## Crystals that contain calcium: Poisson's ratio and shear modulus

This table lists the Poisson's ratio and shear modulus of 15 crystals that contain calcium, which I calculated with MACE-MPA-0 in MACE.

\begin{tabular}{lrr}
\hline
crystal & Poisson's ratio & shear modulus (GPa) \\
\hline
Ca2MgSe3 (Immm) & 0.2377 & 32.56 \\
SrCaFe4As4 (Cmmm) & 0.2963 & 38.00 \\
Ca8Bi4SO (Cmmm) & 0.2166 & 27.37 \\
Ca2GeO4 (Pbam) & 0.2670 & 68.21 \\
Sr3CaZn2N4 (Amm2) & 0.2857 & 33.57 \\
CaCu2GeSe2S2 (C2) & 0.3916 & 10.88 \\
CaLiBi (half-Heusler) & 0.3026 & 13.64 \\
CaMg9FeCo (P-6m2) & 0.2561 & 20.14 \\
SrCaNb2O6 (Fm-3m) & 0.3263 & 71.30 \\
BaCaTi2O6 (Fm-3m) & 0.2521 & 106.23 \\
Ca2MgAs2H4O10 (P-1) & 0.2818 & 38.73 \\
Ca2HfGeO6 (Fm-3m) & 0.3315 & 65.02 \\
CaZn3Cu2 (Cmmm) & 0.2776 & 33.94 \\
Ca6SiCO2 (Fm-3m) & 0.2310 & 40.62 \\
CaB6 (Pm-3m) & 0.3312 & 56.55 \\
\hline
\end{tabular}

I find the highest Poisson's ratio for CaCu2GeSe2S2 (0.3916) and the lowest Poisson's ratio for Ca8Bi4SO (0.2166). The shear modulus and the Poisson's ratio do not follow each other in any clear way here. Averaged over the 3 crystals that contain germanium, the Poisson's ratio is 0.3300. For the rest it is 0.2746. Whether each of these crystals can be made is not something these calculations can tell. A few exist only on paper.